For 20 crystals that contain molybdenum, the density and mean nearest-neighbour distance were computed at the MACE-MPA-0 level with MACE. The results are collected in the table.

| crystal | density (g/cm³) | mean nearest-neighbour distance (Å) |
|---|---|---|
| W5Mo2 (C2/m) | 16.552 | 2.74 |
| WMoSb2 (P-6m2) | 11.088 | 2.72 |
| CrMoB2 (I-4m2) | 7.463 | 2.02 |
| HfMoSi (Pnma) | 10.147 | 2.59 |
| ReMoSbS2 (Pm) | 8.251 | 2.46 |
| NiMo3B3 (Cmcm) | 8.740 | 2.08 |
| MnMoO4 (P2/c) | 4.909 | 1.91 |
| MoSiGe (Pnma) | 7.257 | 2.55 |
| ReMoO6 (Pmm2) | 5.588 | 1.85 |
| NbMoN2 (P6_3/mmc) | 8.664 | 2.18 |
| TaMo2N3 (P-62m) | 11.148 | 2.20 |
| Hf2MoN3 (Immm) | 12.060 | 2.23 |
| Li2TiMoO6 (R3) | 3.994 | 1.88 |
| TaMoSi2Ge2 (Amm2) | 8.940 | 2.67 |
| TiMoN2 (P3m1) | 7.204 | 2.15 |
| ReW6Mo (Pmmm) | 17.862 | 2.58 |
| Ta2MoSi6 (C222) | 8.174 | 2.56 |
| RuMo (P4/mmm) | 10.941 | 2.75 |
| Hf2NbCr2MoN6 (Amm2) | 9.463 | 2.08 |
| Cr2MoSi (Ama2) | 7.514 | 2.37 |

The density ranges from 3.994 g/cm³ for Li2TiMoO6 to 17.862 g/cm³ for ReW6Mo. Where the density is higher, the mean nearest-neighbour distance is, as a rule, larger too. Against this trend, the mean nearest-neighbour distance of Hf2NbCr2MoN6 (2.08 Å) is smaller than that of MoSiGe (2.55 Å), even though the density of Hf2NbCr2MoN6 (9.463 g/cm³) is higher than that of MoSiGe (7.257 g/cm³). Although TaMo2N3 and RuMo have almost equal densities, 11.148 g/cm³ and 10.941 g/cm³, their mean nearest-neighbour distances are clearly different, at 2.20 Å and 2.75 Å. Averaged over the 3 crystals that contain tungsten, the density is 15.167 g/cm³. For the other crystals the average is 8.262 g/cm³.